We calculated the lattice parameter c and formation energy of 6 crystals of space group R3m that contain molybdenum with LDA, running the calculations in the unnamed plane-wave code. The table gathers the results.

| crystal | c (Å) | formation energy (eV/atom) |
|---|---|---|
| Ta3Co7Mo3 | 25.21 | −0.25 |
| Ti3Co7Mo3 | 24.77 | −0.31 |
| Re3MoTe4S4 | 17.47 | −0.56 |
| Nb3Co7Mo3 | 25.20 | −0.20 |
| ZrMoSiN | 18.92 | −0.79 |
| Co7W3Mo3 | 25.00 | −0.12 |

A crystal with a higher formation energy will, more often than not, also have a larger lattice parameter c. Co7W3Mo3 and Ta3Co7Mo3 run against this tendency. Co7W3Mo3 has the higher formation energy of the two (−0.12 eV/atom and −0.25 eV/atom), while its lattice parameter c is smaller (25.00 Å and 25.21 Å). Start by finding the ends of the range. Co7W3Mo3 has the highest formation energy in the table, −0.12 eV/atom, and ZrMoSiN has the lowest formation energy, −0.79 eV/atom.